The table below lists the shear modulus, density and longitudinal speed of sound of 18 crystals that contain calcium, calculated with SevenNet-l3i5 in SevenNet 0.13.0.

| crystal | shear modulus (GPa) | density (g/cm³) | longitudinal speed of sound (km/s) |
|---|---|---|---|
| SrCaSn2O6 (Fm-3m) | 86.7 | 5.60 | 6.8 |
| Ca2Hf4ZnSnO12 (Immm) | 81.8 | 7.53 | 6.1 |
| Ca2MgTeO6 (Fm-3m) | 80.1 | 4.44 | 7.3 |
| Ca2ZrTeO6 (C2/m) | 61.3 | 4.72 | 6.8 |
| Ca2Ir2SO5 (Cm) | 52.8 | 7.57 | 5.1 |
| SrCaHf2O4F4 (Pm) | 51.4 | 6.63 | 5.4 |
| Ca4ZrO6 (R-3c) | 38.7 | 3.69 | 6.1 |
| CaTi2PbO6 (Pmm2) | 34.6 | 5.35 | 4.6 |
| CaMg4PbS6O24 (P-3) | 31.7 | 3.19 | 5.2 |
| Ca4Zr4S11O (P1) | 30.6 | 3.40 | 5.6 |
| CaZrCu2Sn2 (R3m) | 29.6 | 6.35 | 4.1 |
| SrCa2N2 (P-3m1) | 26.9 | 3.45 | 5.4 |
| Ca4Zr4S7O5 (P1) | 26.4 | 3.49 | 5.3 |
| SrCa2P2 (P-3m1) | 21.5 | 2.65 | 5.0 |
| SrCaSn2Se6 (Fm-3m) | 15.6 | 4.74 | 3.7 |
| CaSn2Pb (P4/mmm) | 7.8 | 7.06 | 2.7 |
| SrCa3 (Cu3Au type) | 6.6 | 1.90 | 3.5 |
| Sr5Ca3 (I4/mmm) | 5.9 | 2.33 | 3.1 |

The highest shear modulus in the table belongs to SrCaSn2O6, at 86.7 GPa. The lowest belongs to Sr5Ca3, at 5.9 GPa. There is a general tendency for the longitudinal speed of sound to be higher in crystals whose shear modulus is higher. Ca2Ir2SO5 and Ca4Zr4S11O run against this tendency. Ca2Ir2SO5 has the higher shear modulus of the two (52.8 GPa against 30.6 GPa), yet its longitudinal speed of sound is lower (5.1 km/s against 5.6 km/s). Averaged over the 11 crystals that contain oxygen, the shear modulus is 52.4 GPa. For the others the average is 16.3 GPa.